# Results for films that contain copper: surface energy and mean nearest-neighbour distance

Below are 17 films that contain copper with their surface energy and mean nearest-neighbour distance. All values come from MACE-MPA-0+D3(BJ) calculations run in MACE 0.3.16.

| crystal | crystal structure | film | surface energy (J/m²) | mean nearest-neighbour distance (Å) |
|---|---|---|---|---|
| CsCuO(100) | Cmcm | 5.9 Å | 0.3 | 2.17 |
| RbKCu2O4(010) | Amm2 | 11.7 Å | 0.4 | 2.05 |
| InCuSeS(010) | Cc | 12.2 Å | 0.6 | 2.36 |
| Cu2GeSe3(010) | Cc | 17.9 Å | 0.6 | 2.37 |
| CuBiSeO(100) | P4/nmm | 4.0 Å | 0.7 | 2.26 |
| CuInS2(110) | I-42d | 7.8 Å | 0.7 | 2.31 |
| Cu2GeS3(010) | Cc | 5.7 Å | 0.7 | 2.23 |
| AlInCu2O4(10-10) | P-3m1 | 13.3 Å | 0.7 | 1.90 |
| InCu3O2(100) | P2 | 13.6 Å | 0.8 | 1.91 |
| LaCuSO(100) | P4/nmm | 4.0 Å | 1.0 | 2.27 |
| InCuO2(11-20) | P6_3/mmc | 8.3 Å | 1.1 | 1.92 |
| Cu2O(111) | Pn-3m | 9.8 Å | 1.2 | 1.85 |
| ScInCu2O4(010) | C2/m | 4.9 Å | 1.3 | 1.90 |
| CuRhO2(10-10) | R-3m | 4.5 Å | 1.3 | 1.84 |
| ScAlCu2O4(010) | C2/m | 7.6 Å | 1.3 | 1.86 |
| AlIn2Cu3O6(100) | C2/m | 10.1 Å | 1.5 | 1.90 |
| LaCuO2(10-10) | R-3m | 7.8 Å | 1.7 | 1.90 |

Across the table the surface energy ranges from 0.3 J/m² for CsCuO(100) to 1.7 J/m² for LaCuO2(10-10). The mean nearest-neighbour distance and the surface energy tend to move in opposite directions: where the mean nearest-neighbour distance is larger, the surface energy is usually lower.

The tendency does not hold for CuInS2(110) and RbKCu2O4(010). With a mean nearest-neighbour distance of 2.31 Å against 2.05 Å, CuInS2(110) still has a surface energy of 0.7 J/m², which is higher than the 0.4 J/m² of RbKCu2O4(010). InCu3O2(100) and AlIn2Cu3O6(100) are almost equal in mean nearest-neighbour distance, 1.91 Å and 1.90 Å, while the surface energy is 0.8 J/m² for InCu3O2(100) and 1.5 J/m² for AlIn2Cu3O6(100). The mean surface energy is 1.0 J/m² for the 13 crystals that contain oxygen and 0.6 J/m² for all others.